Below are the mean nearest-neighbour distance and surface energy of 17 films that contain copper. None of these numbers are measured. They come from MEAM calculations done in LAMMPS.

| crystal | crystal structure | film | mean nearest-neighbour distance (Å) | surface energy (J/m²) |
|---|---|---|---|---|
| Co2Cu(100) | I4/mmm | 6.4 Å | 2.43 | 1.86 |
| Cu2Pt(100) | I4/mmm | 6.9 Å | 2.51 | 1.77 |
| Ni3Cu(100) | I4/mmm | 5.3 Å | 2.47 | 1.74 |
| CuPt3(110) | Pmmm | 4.5 Å | 2.64 | 1.66 |
| CuPd3(100) | I4/mmm | 5.7 Å | 2.63 | 1.66 |
| CoCu3(11-20) | R-3m | 3.7 Å | 2.42 | 1.56 |
| Co3Cu2(001) | Immm | 12.6 Å | 2.46 | 1.54 |
| Ni2Cu3(110) | I4/mmm | 3.5 Å | 2.44 | 1.53 |
| Cu4Pd(010) | I4/m | 5.5 Å | 2.52 | 1.51 |
| NiCu2(010) | Immm | 3.6 Å | 2.45 | 1.49 |
| Ni3Cu4(100) | C2/m | 12.3 Å | 2.48 | 1.47 |
| NiCu6(001) | C2/m | 15.0 Å | 2.51 | 1.44 |
| Ni2Cu5(100) | C2/m | 8.2 Å | 2.47 | 1.42 |
| NiCu5(010) | C2/m | 3.8 Å | 2.43 | 1.40 |
| Cu5Pt(10-10) | P-3m1 | 9.1 Å | 2.51 | 1.40 |
| NiCu3(111) | Cu3Au type | 8.2 Å | 2.49 | 1.24 |
| NiCu(110) | CsCl type | 10.0 Å | 2.43 | 1.23 |

At the top end of the surface energy column sits Co2Cu(100) with 1.86 J/m². At the bottom end sits NiCu(110) with 1.23 J/m². Comparing the surface energy with the mean nearest-neighbour distance across the table, no obvious trend shows up. If you take only the 9 crystals that contain nickel, their mean surface energy is 1.44 J/m². For the others it is 1.62 J/m².